Computed values of densities of states near the Fermi level for crystals that contain strontium

Calculations with PBEsol in SIESTA 5.4.2 gave the densities of states near the Fermi level of 14 crystals that contain strontium, which are collected in this table. Before these calculations, all structures had been relaxed with r2SCAN. The mean atomic mass was taken from the formula and was not calculated.

| crystal | mean atomic mass (u) | DOS within 0.2 eV of the Fermi level (states/eV per atom) |
|---|---|---|
| SrCaNb2O6 (Fm-3m) | 41.0 | 0.233 |
| SrLaTi2O6 (I-42m) | 41.8 | 0.274 |
| Sr2TiRuO6 (P4/mmm) | 42.0 | 0.385 |
| Sr3Ni2O5 (Immm) | 46.0 | 0.600 |
| Sr2FeO3 (Immm) | 46.5 | 0.517 |
| Sr3Cu2O5 (Immm) | 47.0 | 0.235 |
| SrSi2 (I4_1/amd) | 47.9 | 0.300 |
| SrMn2BiO6 (I4mm) | 50.2 | 0.118 |
| BaSrZrNbO6 (F-43m) | 50.5 | 0.200 |
| Sr2TaFeO6 (P4/mmm) | 50.8 | 0.248 |
| Sr3Cd2O5 (Immm) | 56.8 | 0.092 |
| Sr2WO4 (I4/mmm) | 60.4 | 0.332 |
| SrZn2Ge2 (I4/mmm) | 72.7 | 0.221 |
| BaSrPb2O6 (P4/mmm) | 73.5 | 0.407 |

- No crystal in the table had a density of states near the Fermi level above that of Sr3Ni2O5, which was 0.600 states/eV per atom, or below that of Sr3Cd2O5, which was 0.092 states/eV per atom.
- No clear relation between the mean atomic mass and the density of states near the Fermi level was seen in this table.
- Similar mean atomic masses did not mean similar densities of states near the Fermi level. Sr2FeO3 and Sr3Cu2O5 had mean atomic masses of 46.5 u and 47.0 u but densities of states near the Fermi level of 0.517 states/eV per atom and 0.235 states/eV per atom.